# Minimum direct gaps of crystals that contain sulfur

For 12 crystals that contain sulfur, the table gives the minimum direct gaps. These are calculated values, obtained with WC in FLEUR. Before these calculations, the structures were relaxed with a different method, PBE. The mean atomic mass is fixed by the composition, so it is given here without any calculation.

```
crystal,structure,minimum direct gap (eV),mean atomic mass (u)
MgS,wurtzite,3.21,28
Ca2SeS,P-6m2,2.65,48
Mg4Te3S,P-4m2,1.97,64
ZnS,zinc blende,1.84,49
ZnS,NiAs type,1.40,49
NaBiS2,Fdd2,1.28,74
Zn5Se3S2,I-4m2,1.24,63
ZnCd3S4,P-43m,1.04,66
Mg3Cd3Se5S,P3m1,0.99,70
MgCdTeS,P3m1,0.53,74
Cd3Te2S,I-4m2,0.38,104
CuAgS,Cmcm,0.24,68
```

The minimum direct gap is largest for MgS, at 3.21 eV, and smallest for CuAgS, at 0.24 eV. If we compare two crystals, the one with the higher mean atomic mass will in most cases have the smaller minimum direct gap.

NaBiS2 and CuAgS go against the tendency. Although the mean atomic mass of NaBiS2 is higher (74 u versus 68 u), its minimum direct gap is larger than that of CuAgS (1.28 eV versus 0.24 eV). Mg4Te3S and ZnS (NiAs type) also go against the tendency. Although Mg4Te3S has the higher mean atomic mass (64 u compared with 49 u), its minimum direct gap (1.97 eV) is larger than that of ZnS (NiAs type) (1.40 eV).